**Minimum optical phonon frequency, mean nearest-neighbour distance and maximum zone-centre phonon frequency without LO shift of crystals that contain tin**

This memo covers 9 crystals that contain tin. Their minimum optical phonon frequency, mean nearest-neighbour distance and maximum zone-centre phonon frequency without LO shift come from PBE calculations run in SIESTA and are given in the table that follows.

| crystal | structure | min. optical phonon at Γ (cm⁻¹) | mean nearest-neighbour distance (Å) | max. phonon at Γ, no LO shift (cm⁻¹) |
|---|---|---|---|---|
| Ti3Sn | Cu3Au type | 161 | 2.95 | 239 |
| MgSnN2 | P3m1 | 136 | 2.08 | 629 |
| CuSnP2 | I-42d | 87 | 2.37 | 317 |
| GeSn2C | P-4m2 | 67 | 2.41 | 449 |
| RuSn2 | rutile | 43 | 2.64 | 242 |
| GeSnSe2 | R-3m | -54 | 2.92 | 155 |
| GeSnTe2 | R-3m | -73 | 3.09 | 134 |
| GeSnN2 | R-3m | -160 | 2.26 | 492 |
| Mg2ZrSnO6 | Fm-3m | -299 | 2.21 | 875 |

The table shows an inverse tendency between mean nearest-neighbour distance and maximum zone-centre phonon frequency without LO shift. A larger mean nearest-neighbour distance mostly comes with a lower maximum zone-centre phonon frequency without LO shift. When Ti3Sn and GeSnSe2 are compared, the tendency is reversed: Ti3Sn has the larger mean nearest-neighbour distance, 2.95 Å against 2.92 Å, yet its maximum zone-centre phonon frequency without LO shift is higher, 239 cm⁻¹ against 155 cm⁻¹. Check the table for negative phonon frequencies before using a structure. A negative value stands for an imaginary frequency, and so the structure is not stable in this form.